**Formation energy, bulk modulus and volume per atom of crystals of four elements**

Given below: formation energy, bulk modulus and volume per atom of 11 crystals of four elements. All values were calculated with PET-OMat-S, using UPET.

| crystal | structure | formation energy (eV/atom) | bulk modulus (GPa) | volume per atom (Å³) |
|---|---|---|---|---|
| YAl2GaN4 | P-42m | -1.06 | 154.1 | 12.715 |
| HfSi4GeN8 | P1 | -0.88 | 176.2 | 10.906 |
| KGdRu2S6 | P4/mmm | -0.67 | 89.8 | 20.130 |
| GaCuSiSe4 | Aem2 | -0.41 | 35.3 | 24.143 |
| HfTiNb2Ge8 | C222 | -0.39 | 126.4 | 16.772 |
| AlInAsP | Pm | -0.38 | 63.4 | 24.816 |
| AlGa4P3N2 | R3m | -0.34 | 96.0 | 16.784 |
| FeCo3Ni4B4 | Amm2 | -0.26 | 253.9 | 8.697 |
| Al8CoCu2Ru | I4/mmm | -0.25 | 101.9 | 16.165 |
| Ti4CoNiCu2 | P2_1/m | -0.20 | 136.9 | 13.891 |
| Nb3Co6CuW3 | Cm | -0.06 | 219.2 | 13.378 |

Crystals with a larger volume per atom mostly have a lower bulk modulus. HfTiNb2Ge8 and Al8CoCu2Ru go against this. HfTiNb2Ge8 has the larger volume per atom (16.772 Å³ against 16.165 Å³), yet its bulk modulus is higher: 126.4 GPa against 101.9 GPa. Of the crystals, 4 contain cobalt. Their mean bulk modulus is 178.0 GPa, against 105.9 GPa for the others. Range of the bulk modulus: from 35.3 GPa for GaCuSiSe4 to 253.9 GPa for FeCo3Ni4B4.